This table gives calculated values, not measured ones: the volume per atom and density of 17 crystals that contain oxygen, obtained with BLYP+D4 in VASP. The formula alone fixes the mean atomic mass, so this column is not a calculated result.

| crystal | structure | volume per atom (Å³) | density (g/cm³) | mean atomic mass (u) |
|---|---|---|---|---|
| BiClO | P4/nmm | 19.0 | 7.60 | 87 |
| BaO2 | I4/mmm | 17.4 | 5.37 | 56 |
| BaZrO3 | cubic perovskite | 15.3 | 6.01 | 55 |
| CaO | rock salt | 14.0 | 3.33 | 28 |
| KTaO3 | cubic perovskite | 13.1 | 6.78 | 54 |
| HfO2 | rutile | 12.7 | 9.17 | 70 |
| SnO2 | rutile | 12.5 | 6.67 | 50 |
| HfO2 | P2_1/c | 11.7 | 9.96 | 70 |
| ZrO2 | Pca2_1 | 11.6 | 5.88 | 41 |
| TiO2 | I4_1/amd | 11.6 | 3.82 | 27 |
| ZrO2 | P4_2/nmc | 11.6 | 5.90 | 41 |
| SnO2 | fluorite | 11.3 | 7.38 | 50 |
| Al2O3 | P-3m1 | 11.2 | 3.02 | 20 |
| CuO | C2/c | 11.0 | 5.99 | 40 |
| MgO2 | Pa-3 | 9.6 | 3.25 | 19 |
| NiO | rock salt | 9.4 | 6.58 | 37 |
| Fe2O3 | R-3c | 8.8 | 6.01 | 32 |

In general, the density rises with the mean atomic mass, although not in every case. The tendency does not hold between BaO2 and NiO: the mean atomic mass is 56 u for BaO2 and 37 u for NiO, but the density is 5.37 g/cm³ for BaO2 and 6.58 g/cm³ for NiO, so BaO2 has the lower density. The heavier atoms of BaO2 would on their own raise the density, but the volume per atom of BaO2, 17.4 Å³, exceeds that of NiO, 9.4 Å³, by enough to make BaO2 the less dense crystal.